## Single layers: computed band gap and mean nearest-neighbour distance

For 13 single layers we compute the band gap and mean nearest-neighbour distance with LDA in CP2K. The table gives the values.

| crystal | band gap (eV) | mean nearest-neighbour distance (Å) |
|---|---|---|
| Ge3Se4S2 | 0.0 | 2.4539 |
| InSb | 0.0 | 2.9362 |
| SnPbSeS2 | 0.0 | 2.6300 |
| FeSe | 0.0 | 2.2658 |
| CuSnO2 | 0.0 | 1.9881 |
| ZrTiP2Br2 | 0.0 | 2.4740 |
| InBiPBr | 0.0 | 2.7901 |
| Ga2InSb3Te9 | 0.0 | 2.8784 |
| InBiSb2Te6 | 0.3 | 2.9730 |
| MnBiSbTe4 | 0.5 | 2.9212 |
| ScGe2SbSe5 | 0.7 | 2.7073 |
| Sc2Bi2Te5Se | 0.9 | 2.8425 |
| Ga3Se2S | 2.2 | 2.3733 |

The mean nearest-neighbour distance is largest for InBiSb2Te6, at 2.9730 Å, and smallest for CuSnO2, at 1.9881 Å. For these crystals, knowing the mean nearest-neighbour distance tells us little about the band gap. Close values of the mean nearest-neighbour distance (2.8784 Å for Ga2InSb3Te9, 2.8425 Å for Sc2Bi2Te5Se) do not bring close values of the band gap, which are 0.0 eV and 0.9 eV.